## Calculated distance to the site's neighbours, change in volume per atom and maximum gap near the Fermi level for point defects in crystals that contain tellurium

This table lists the distance to the site's neighbours, change in volume per atom and maximum gap near the Fermi level of 11 point defects in crystals that contain tellurium. We calculate all values with PBE in VASP.

| crystal | crystal structure | defect | mean distance to neighbours (Å) | change in volume (%) | max. gap near the Fermi level (eV) |
|---|---|---|---|---|---|
| SnPbTeS | R3m | Bi-doped, cell of 28 atoms | 3.18 | -1.941 | 0.218 |
| Pb5Te4Se | Fmmm | Ga-doped, cell of 30 atoms | 3.19 | -0.960 | 0.599 |
| WTeO6 | R-3 | Mo-doped, +1% biaxial strain in the (0001) plane, cell of 32 atoms | 1.91 | -0.056 | 1.437 |
| MgCdTeS | P3m1 | Ga-doped, +1% biaxial strain in the (0001) plane, cell of 36 atoms | 2.58 | 0.077 | 0.702 |
| MgCd2Te2S | Imm2 | 25% Al, +2% biaxial strain in the (100) plane | 2.50 | -2.263 | 0.310 |
| ZnCdTe2 | P3m1 | 11.1% Li, −0.5% biaxial strain in the (0001) plane | 2.71 | -0.380 | 0.737 |
| CdHgTeS | Pmm2 | Bi-doped, cell of 32 atoms | 2.90 | 1.893 | 0.228 |
| Mg2Zn2TeSe3 | Fmm2 | 12.5% Ga | 2.66 | 1.304 | 1.148 |
| Zn2TeSe | R3m | Cd-doped, cell of 28 atoms | 2.75 | 1.554 | 0.388 |
| B2TeS2 | I4_1md | As-doped, cell of 30 atoms | 2.11 | 1.326 | 1.078 |
| MgZn2HgTe4 | P-4m2 | Cu-doped, cell of 32 atoms | 2.61 | -0.979 | 0.586 |

Knowing the maximum gap near the Fermi level of a crystal here tells little about its change in volume per atom. The change in volume per atom ranges from -2.263 % for MgCd2Te2S with 25% Al to 1.893 % for Bi-doped CdHgTeS.